## Table of defect formation energy, maximum shift of a host atom, maximum gap near the Fermi level and outward shift of the neighbours for point defects in crystals that contain bismuth

The table below lists defect formation energy, maximum shift of a host atom, maximum gap near the Fermi level and outward shift of the neighbours for 14 point defects in crystals that contain bismuth, all calculated with PBE+D3(BJ) in the unnamed plane-wave code.

```
crystal       crystal structure                                                defect  defect formation energy (eV)  max. shift of a host atom (Å)  max. gap near the Fermi level (eV)  mean outward shift of neighbours (Å)
LiBiBr2Cl2                 Cmmm                   Br-on-Cl antisite, cell of 24 atoms                         0.319                          0.156                                 2.3                                 0.132
BiSbS3                   P2_1/m                          Sb vacancy, cell of 29 atoms                         2.735                          0.287                                 0.8                                 0.101
Bi4Te3S3                   C2/m            Bi vacancy (site 1 of 2), cell of 29 atoms                         2.386                          0.389                                 0.3                                 0.019
Bi4Te3Se3                    Pm            Bi vacancy (site 3 of 8), cell of 39 atoms                         2.696                          0.916                                 0.2                                -0.008
BiSb5Te9                     Cm            Sb vacancy (site 5 of 5), cell of 29 atoms                         1.722                          0.188                                 0.3                                -0.043
Bi4Te2Se                   R-3m                   Bi-on-Te antisite, cell of 28 atoms                         0.636                          0.107                                 0.2                                -0.063
BiSbTe3                      Cm            Bi vacancy (site 2 of 3), cell of 39 atoms                         2.044                          0.260                                 0.3                                -0.086
Bi2Se3                     Pnma            Se vacancy (site 2 of 3), cell of 39 atoms                         1.066                          0.277                                 0.4                                -0.096
BiSbTe2Se                    P1  Se vacancy (next to 2 Bi and 1 Sb), cell of 29 atoms                         1.625                          0.386                                 0.3                                -0.126
Bi2TeSe2                   R-3m                          Se vacancy, cell of 34 atoms                         1.697                          0.152                                 0.4                                -0.134
BiSb5Te6Se3                  Cm            Te vacancy (site 5 of 6), cell of 44 atoms                         1.687                          0.317                                 0.2                                -0.157
BiSb3Te5Se                   Cm            Te vacancy (site 3 of 5), cell of 29 atoms                         1.565                          0.172                                 0.2                                -0.159
Bi2Sb4Te7Se2                 Cm            Te vacancy (site 2 of 7), cell of 29 atoms                         1.623                          0.487                                 0.3                                -0.161
Bi2SeO5                    Aem2             O vacancy (site 4 of 6), cell of 31 atoms                         2.556                          0.458                                 1.6                                -0.168
```

In this set, the maximum shift of a host atom does not follow the outward shift of the neighbours in any recognizable way. In this set the outward shift of the neighbours is largest for the Br-on-Cl antisite in LiBiBr2Cl2 (0.132 Å) and smallest for the O vacancy in Bi2SeO5 (-0.168 Å). Among the 9 crystals that contain selenium, the outward shift of the neighbours averages -0.119 Å. The remaining crystals average 0.025 Å. All defects here are neutral. Their energies refer to atoms exchanged with the pure elements.